For 16 crystals of space group Pm that contain nitrogen, the effective electron mass and minimum direct gap were calculated with PBE using GPAW. The results are collected in the following table. The structures used here are those obtained from a relaxation with PBEsol. The mean atomic mass is not a product of the calculations. It is fixed by the chemical formula.

| crystal | electron mass (mₑ) | minimum direct gap (eV) | mean atomic mass (u) |
|---|---|---|---|
| ZrSi5N8 | 1.14 | 2.760 | 25 |
| HfSi5N8 | 0.94 | 3.089 | 31 |
| Si3Ge2PbN8 | 0.45 | 1.492 | 39 |
| Y6ZnSiN8 | 0.40 | 1.291 | 46 |
| Si3Ge3N8 | 0.38 | 3.421 | 30 |
| AlGa2BN4 | 0.36 | 2.602 | 29 |
| ZrZnAl2N4 | 0.35 | 2.517 | 33 |
| Si2Ge3SnN8 | 0.31 | 2.232 | 36 |
| ZnAl2SiN4 | 0.31 | 2.466 | 25 |
| HfGe2N4 | 0.30 | 1.734 | 54 |
| ZnAl2GeN4 | 0.24 | 1.570 | 31 |
| MgScGaSnN4 | 0.23 | 1.302 | 39 |
| YAlGa2N4 | 0.19 | 1.890 | 39 |
| YMgGaSnN4 | 0.18 | 0.960 | 45 |
| ZnAl2SnN4 | 0.17 | 0.822 | 37 |
| YAlIn2N4 | 0.15 | 1.023 | 50 |

On the whole, the effective electron mass is larger where the minimum direct gap is larger, though the tendency is not strict. Comparing ZnAl2SiN4 with Si3Ge2PbN8 gives a counterexample. The minimum direct gap is larger for ZnAl2SiN4 (2.466 eV against 1.492 eV), while the effective electron mass is smaller (0.31 mₑ against 0.45 mₑ). The largest effective electron mass in the table belongs to ZrSi5N8, at 1.14 mₑ. The smallest belongs to YAlIn2N4, at 0.15 mₑ.